Listed below are 16 crystals of three elements together with their shear modulus and elastic constant C12, as obtained from calculations with PET-OMat-S in UPET 0.3.1. The mean atomic mass in the table is not a calculated result but follows directly from the chemical formula.

| crystal | structure | shear modulus (GPa) | C12 (GPa) | mean atomic mass (u) |
|---|---|---|---|---|
| CdSnAs2 | I-42d | 19.11 | 34 | 95.24 |
| Al8Pt3Ru5 | Pm-3m | 115.87 | 116 | 81.65 |
| Co4NiRh | P3m1 | 103.10 | 113 | 66.22 |
| Hf3NbFe8 | P3m1 | 63.18 | 57 | 89.59 |
| TaNb4N5 | P-6m2 | 214.89 | 185 | 62.26 |
| YRu3Pb2 | P6/mmm | 44.09 | 98 | 134.42 |
| Ba3Sn2O7 | I4/mmm | 60.47 | 56 | 63.45 |
| AlAuS2 | P6_3/mmc | 17.68 | 37 | 72.02 |
| MnWF6 | R-3 | 14.21 | -7 | 44.10 |
| Ta5Al2C3 | R-3m | 124.56 | 112 | 99.47 |
| Co3Cu3Sb2 | P4mm | 50.27 | 95 | 76.37 |
| LiPd2Bi | P4/mmm | 16.48 | 82 | 107.19 |
| Si3Sn3P8 | P-6 | 19.88 | 43 | 49.16 |
| Cu5AgSn6 | R-3 | 23.98 | 53 | 94.82 |
| FeNi2Pt | R-3m | 81.10 | 146 | 92.08 |
| Fe4CoNi2 | R-3m | 47.88 | 129 | 57.10 |

- The highest elastic constant C12 in the table belongs to TaNb4N5 (185 GPa), whereas the lowest elastic constant C12 is found for MnWF6 (-7 GPa).
- Ordering the crystals by shear modulus shows that the elastic constant C12 mostly follows. Those with a higher shear modulus usually have a higher elastic constant C12.
- A counterexample is provided by Hf3NbFe8 and YRu3Pb2. The former has the higher shear modulus, 63.18 GPa as opposed to 44.09 GPa, but the lower elastic constant C12, 57 GPa as opposed to 98 GPa.
- For the rest of the table the mean elastic constant C12 is 74 GPa, whereas for the 3 crystals that contain nickel it is 129 GPa.